## A comparison of crystals of space group Imma that contain silicon by shear modulus, bulk modulus and volume per atom

This table contains 6 crystals of space group Imma that contain silicon together with their shear modulus, bulk modulus and volume per atom. None of the values were taken from elsewhere, since I calculated all of them with PBEsol in the unnamed plane-wave code.

| crystal | shear modulus (GPa) | bulk modulus (GPa) | volume per atom (Å³) |
|---|---|---|---|
| WMoSi4 | 196.31 | 226 | 13.3 |
| Si2Ge | 57.97 | 85 | 20.9 |
| Si2Sn | 37.49 | 70 | 24.3 |
| MgZnSiS4 | 27.15 | 80 | 18.5 |
| Ca3SiS | 17.30 | 42 | 27.4 |
| Ca3SiSe | 13.03 | 36 | 29.9 |

- When I compared the volume per atom with the bulk modulus, a larger volume per atom was most of the time linked to a lower bulk modulus.
- An example that breaks the pattern is Si2Ge compared with MgZnSiS4. Its volume per atom (20.9 Å³) is larger than that of MgZnSiS4 (18.5 Å³), and still its bulk modulus (85 GPa) is higher than the 80 GPa of MgZnSiS4.
- Of all the crystals in the table, Ca3SiSe has the largest volume per atom (29.9 Å³) and WMoSi4 the smallest (13.3 Å³).